Each row gives elastic constant C12, static permittivity, birefringence and minimum optical phonon frequency for one of 9 crystals that contain oxygen. The numbers were calculated with PBE, using VASP 6.6.1.

```
crystal    structure  C12 (GPa)  static relative permittivity  birefringence, extraordinary less ordinary index  min. optical phonon at Γ (cm⁻¹)
Ba2LuNbO6      Fm-3m       74.4                         62.78                                              0.00                            -65.8
YGaO3       P6_3/mmc      105.9                         26.98                                             -0.01                             91.2
Sc2ZnO4       spinel      109.5                         17.80                                              0.00                            111.6
SiO2        P4_2/mnm      164.4                         11.54                                              0.05                            223.3
AlInO3           R3m      141.8                         10.64                                             -0.07                            176.8
ZrO2        P4_2/mnm      166.8                         41.11                                              0.14                            116.2
ZrSiO4         F-43m       94.3                          4.23                                              0.00                             47.1
K8SeO3         Pm-3m        9.2                         11.73                                              0.00                            -49.3
GeCO4          F-43m      135.1                          7.21                                              0.00                           -256.7
```

A higher minimum optical phonon frequency mostly goes with a higher elastic constant C12 here. The tendency does not hold for ZrSiO4 compared with GeCO4. ZrSiO4 has the higher minimum optical phonon frequency, 47.1 cm⁻¹ against -256.7 cm⁻¹. Its elastic constant C12 of 94.3 GPa is still lower than the 135.1 GPa of GeCO4. A negative frequency in the table below is an imaginary one. Its presence tells us the structure cannot stay in this form.